Point defects in crystals that contain oxygen: maximum gap near the Fermi level and maximum atomic spin moment

The table below lists 8 point defects in crystals that contain oxygen with their maximum gap near the Fermi level and maximum atomic spin moment, all calculated with HSE06 in the unnamed plane-wave code. All calculations start from structures relaxed with PBE.

```
crystal    crystal structure                                     defect  max. gap near the Fermi level (eV)  max. spin moment of an atom (μB)
V2Mn2O7                 C2/m  O vacancy (2-fold site), cell of 32 atoms                               1.325                              4.03
Si2GeSnO8               Cmmm               Si vacancy, cell of 23 atoms                               2.274                              0.68
GaBO3                   R-3c                 Cd-doped, cell of 40 atoms                               3.638                              0.22
TiO2                   Fd-3m                                   12.5% Yb                               4.277                              0.99
SrMn2O4               I4_1/a                 Zn-doped, cell of 28 atoms                               2.807                              3.21
SnO2                  P3_121                                   11.1% Ga                               2.444                              0.32
FeBiSO2                 P4mm        Fe-on-Bi antisite, cell of 30 atoms                               1.920                              3.93
Si2GeO6                   C2                  B-doped, cell of 36 atoms                               4.982                              0.26
```

The largest maximum gap near the Fermi level in the table belongs to B-doped Si2GeO6 (4.982 eV), and the smallest to the O vacancy in V2Mn2O7 (1.325 eV). There is a tendency for a larger maximum atomic spin moment to come with a smaller maximum gap near the Fermi level, with some exceptions. The trend does not hold for TiO2 with 12.5% Yb and SnO2 with 11.1% Ga. The maximum atomic spin moment is 0.99 μB for TiO2 with 12.5% Yb and 0.32 μB for SnO2 with 11.1% Ga, while the maximum gap near the Fermi level is 4.277 eV for TiO2 with 12.5% Yb, which is larger than the 2.444 eV of SnO2 with 11.1% Ga.